# Crystals of three elements, calculated effective electron mass, effective hole mass and minimum direct gap

The table lists the effective electron mass, effective hole mass and minimum direct gap of 7 crystals of three elements, calculated with mBJ in VASP 6.6.1. Structures had been relaxed with LDA before these calculations.

```
crystal	structure	electron mass (mₑ)	hole mass (mₑ)	minimum direct gap (eV)
Hf5SiN8	I-4	1.08	6.36	2.615
SnSiO3	Amm2	0.46	1.24	3.622
Sr3P2O8	R-3m	2.09	2.41	7.631
HfHg2Se4	I-4	0.47	1.00	1.984
MgZn2Se3	Imm2	0.22	0.49	3.286
Pb4Se3S	Imm2	0.29	0.28	1.659
Mg3Cd5O8	Pm	0.40	1.32	1.932
```

Effective electron mass and effective hole mass tend to rise together: a larger effective electron mass mostly means a larger effective hole mass. Against this, HfHg2Se4 has a larger effective electron mass than Mg3Cd5O8 (0.47 mₑ against 0.40 mₑ) but a smaller effective hole mass (1.00 mₑ against 1.32 mₑ). The effective electron mass averages 0.33 mₑ among the 3 crystals that contain selenium and 1.01 mₑ among the others.